# Calculated density, elastic constant C11, transverse speed of sound and Young's modulus for crystals of 5 elements

Here are 10 crystals of 5 elements. The columns show density, elastic constant C11, transverse speed of sound and Young's modulus. These are calculated values. The method is SevenNet-0, and the program is SevenNet.

| crystal | structure | density (g/cm³) | C11 (GPa) | transverse speed of sound (km/s) | Young's modulus (GPa) |
|---|---|---|---|---|---|
| BaHfSnPbO6 | P4/mmm | 8.45 | 279.8 | 3.1 | 208.8 |
| CsKGeH6O6 | R3 | 3.34 | 34.9 | 1.4 | 16.9 |
| RbZn2BBr2O3 | R32 | 3.26 | 70.7 | 1.8 | 28.8 |
| Ba2Ca2Zn3HgO8 | P4/mmm | 5.83 | 150.9 | 2.4 | 90.2 |
| ZnCdSiGeO6 | R3 | 5.85 | 298.1 | 2.8 | 118.9 |
| AlInGeSnO6 | R3 | 5.95 | 230.8 | 2.7 | 113.5 |
| MgSc4ZnN4F4 | F-43m | 3.53 | 135.2 | 2.8 | 77.3 |
| Ba3VGa3Si2O14 | P321 | 4.79 | 138.6 | 2.9 | 106.9 |
| LuScAlInO6 | R3 | 5.92 | 271.8 | 3.3 | 164.4 |
| CsKPbH6O6 | R3 | 4.23 | 34.2 | 1.3 | 20.4 |

Compare the Young's modulus with the transverse speed of sound. Crystals with a higher Young's modulus mostly have a higher transverse speed of sound too. This is a tendency, not a rule. An exception is ZnCdSiGeO6 compared with Ba3VGa3Si2O14. Its Young's modulus is higher: 118.9 GPa versus 106.9 GPa. Its transverse speed of sound is lower: 2.8 km/s versus 2.9 km/s. The top value of the transverse speed of sound belongs to LuScAlInO6: 3.3 km/s. The bottom value belongs to CsKPbH6O6: 1.3 km/s.